# Outward shift of the neighbours, defect formation energy, maximum shift of a host atom and density of states near the Fermi level across molybdenum vacancies

These are calculated values, not measured ones: outward shift of the neighbours, defect formation energy, maximum shift of a host atom and density of states near the Fermi level for 9 molybdenum vacancies, computed with r2SCAN using the unnamed code.

```
crystal    crystal structure                                      defect  mean outward shift of neighbours (Å)  defect formation energy (eV)  max. shift of a host atom (Å)  DOS within 0.4 eV of the Fermi level (states/eV per atom)
WMoN2                   P3m1                Mo vacancy, cell of 35 atoms                                  0.06                         1.309                           0.30                                                        0.5
WMo7N8                  Pmm2  Mo vacancy (site 1 of 5), cell of 31 atoms                                  0.04                         1.080                           0.19                                                        0.3
TaW2Mo2N5              P-6m2                Mo vacancy, cell of 39 atoms                                  0.03                        -0.833                           0.13                                                        0.4
MoN                   P6_3mc  Mo vacancy (site 2 of 2), cell of 47 atoms                                  0.00                        -0.062                           0.16                                                        0.4
Al5Mo                   R-3c                Mo vacancy, cell of 35 atoms                                 -0.01                         3.251                           0.07                                                        0.3
RuMo2N3               Cmc2_1  Mo vacancy (site 2 of 2), cell of 35 atoms                                 -0.01                         1.024                           0.23                                                        0.5
W7Mo                    C2/m                Mo vacancy, cell of 31 atoms                                 -0.02                         3.550                           0.03                                                        0.5
Pd4Mo                   R-3m                Mo vacancy, cell of 34 atoms                                 -0.03                         0.952                           0.10                                                        1.0
MoB2                P6_3/mmc                Mo vacancy, cell of 47 atoms                                 -0.04                         1.859                           0.08                                                        0.3
```

The Mo vacancy in WMoN2 has the largest outward shift of the neighbours in the table at 0.06 Å, and the Mo vacancy in MoB2 the smallest outward shift of the neighbours at -0.04 Å. There is a tendency for the maximum shift of a host atom to be larger where the outward shift of the neighbours is larger. The Mo vacancy in TaW2Mo2N5 and the Mo vacancy in RuMo2N3 go against this: the outward shift of the neighbours of the Mo vacancy in TaW2Mo2N5 is larger (0.03 Å against -0.01 Å), yet its maximum shift of a host atom is smaller (0.13 Å against 0.23 Å). Split the table into the 5 crystals that contain nitrogen and the others: the mean outward shift of the neighbours is 0.02 Å for the first group and -0.03 Å for the second.

Defects are taken as neutral, and atoms removed or added are exchanged with the pure elements.